Exercise on films that contain selenium: ionisation energy, surface energy and electron affinity

For this exercise we calculated the ionisation energy, surface energy and electron affinity of 13 films that contain selenium with r2SCAN, using GPAW, and collected the results in the table.

<table>
<tr><th>crystal</th><th>crystal structure</th><th>film</th><th>ionisation energy (eV)</th><th>surface energy (J/m²)</th><th>electron affinity (eV)</th></tr>
<tr><td>MgPb2Te2Se(110)</td><td>I4mm</td><td>12.6 Å</td><td>4.616</td><td>0.170</td><td>3.694</td></tr>
<tr><td>CdCu2GeSe4(100)</td><td>I-42m</td><td>14.3 Å</td><td>5.763</td><td>0.701</td><td>4.987</td></tr>
<tr><td>Pb4Te2SeS(010)</td><td>C2/m</td><td>8.8 Å</td><td>4.884</td><td>0.268</td><td>3.526</td></tr>
<tr><td>CdPbSe2(10-10)</td><td>P6_3mc</td><td>11.0 Å</td><td>5.526</td><td>0.196</td><td>3.849</td></tr>
<tr><td>ZrSe2(100)</td><td>Pca2_1</td><td>10.0 Å</td><td>4.353</td><td>0.805</td><td>3.244</td></tr>
<tr><td>MgHgTeSe(11-20)</td><td>R3m</td><td>6.7 Å</td><td>5.559</td><td>0.314</td><td>3.743</td></tr>
<tr><td>Cd2SeS(100)</td><td>Pmn2_1</td><td>8.6 Å</td><td>6.124</td><td>0.397</td><td>4.213</td></tr>
<tr><td>HgSe(10-10)</td><td>P3_121</td><td>13.5 Å</td><td>6.033</td><td>0.327</td><td>4.662</td></tr>
<tr><td>Al2Se3(010)</td><td>Cc</td><td>13.4 Å</td><td>6.310</td><td>0.470</td><td>3.893</td></tr>
<tr><td>Pb5SeS4(100)</td><td>C2/m</td><td>12.3 Å</td><td>4.977</td><td>0.398</td><td>3.745</td></tr>
<tr><td>Li2InSbSe4(100)</td><td>I-4m2</td><td>11.1 Å</td><td>4.798</td><td>0.169</td><td>4.610</td></tr>
<tr><td>ZnCdSe2(010)</td><td>Pmc2_1</td><td>7.2 Å</td><td>5.877</td><td>0.351</td><td>3.845</td></tr>
<tr><td>KHgSe(001)</td><td>C2/m</td><td>14.5 Å</td><td>3.422</td><td>0.170</td><td>2.300</td></tr>
</table>

The electron affinity is largest for CdCu2GeSe4(100), at 4.987 eV, and smallest for KHgSe(001), at 2.300 eV. In most cases, the crystal with the larger electron affinity also has the higher ionisation energy. The tendency does not hold for CdCu2GeSe4(100) and Al2Se3(010). The electron affinity of CdCu2GeSe4(100) is larger, 4.987 eV against 3.893 eV, but its ionisation energy, 5.763 eV, is lower than that of Al2Se3(010), 6.310 eV. Although HgSe(10-10) and Li2InSbSe4(100) agree closely in electron affinity (4.662 eV and 4.610 eV), the ionisation energy of HgSe(10-10) is 6.033 eV and that of Li2InSbSe4(100) is 4.798 eV.